### Crystals of two elements: transverse speed of sound and density

Transverse speed of sound and density, calculated with r2SCAN in GPAW, for 11 crystals of two elements. Values are below.

| crystal | structure | transverse speed of sound (km/s) | density (g/cm³) |
|---|---|---|---|
| AgBr | rock salt | 1.3 | 6.4 |
| LiPb | P4/mmm | 1.3 | 8.0 |
| PbCl2 | fluorite | 1.5 | 5.4 |
| HfIr | P4/mmm | 2.0 | 17.8 |
| SrPd2 | cubic Laves | 2.1 | 8.2 |
| YAg | CsCl type | 2.1 | 6.9 |
| SnTe | rock salt | 2.2 | 6.4 |
| SrCl2 | fluorite | 2.2 | 3.1 |
| Na3Sb | P6_3/mmc | 2.3 | 2.7 |
| Pd3Ru | Cu3Au type | 2.8 | 11.9 |
| CoH | rock salt | 3.9 | 7.9 |

Density runs from 2.7 g/cm³ for Na3Sb up to 17.8 g/cm³ for HfIr. In this table, density does not track transverse speed of sound in any visible way.